### Crystals of space group I4/mmm that contain oxygen: net spin moment per atom, density and lattice parameter a

This table holds calculated values of the net spin moment per atom, density and lattice parameter a for 9 crystals of space group I4/mmm that contain oxygen. The calculations were done in VASP at the LDA level.

| crystal | net moment per atom (μB) | density (g/cm³) | a (Å) |
|---|---|---|---|
| Ba2GaFeO4F2 | 0.38 | 6.747 | 5.46 |
| Ba3Fe2O6 | 0.75 | 6.396 | 3.89 |
| Gd2CuO4 | 2.00 | 8.629 | 3.82 |
| Sr3Fe2O6 | 0.63 | 5.653 | 3.74 |
| Sr2MnO4 | 0.00 | 5.755 | 3.71 |
| Pr2CuO4 | 0.50 | 7.827 | 3.87 |
| Eu2TiO4 | 1.97 | 7.842 | 3.82 |
| Nd2CuO4 | 0.79 | 8.014 | 3.86 |
| Ba4Cr2WMoO12 | 0.21 | 7.684 | 5.59 |

There is a general tendency for the net spin moment per atom to be larger in crystals whose density is higher. Not every pair follows this. Although Ba4Cr2WMoO12 has a higher density than Sr3Fe2O6 (7.684 g/cm³ against 5.653 g/cm³), its net spin moment per atom is smaller (0.21 μB against 0.63 μB). The density of Pr2CuO4 (7.827 g/cm³) is close to that of Eu2TiO4 (7.842 g/cm³). Their net spin moment per atom, however, is quite different, 0.50 μB for Pr2CuO4 and 1.97 μB for Eu2TiO4.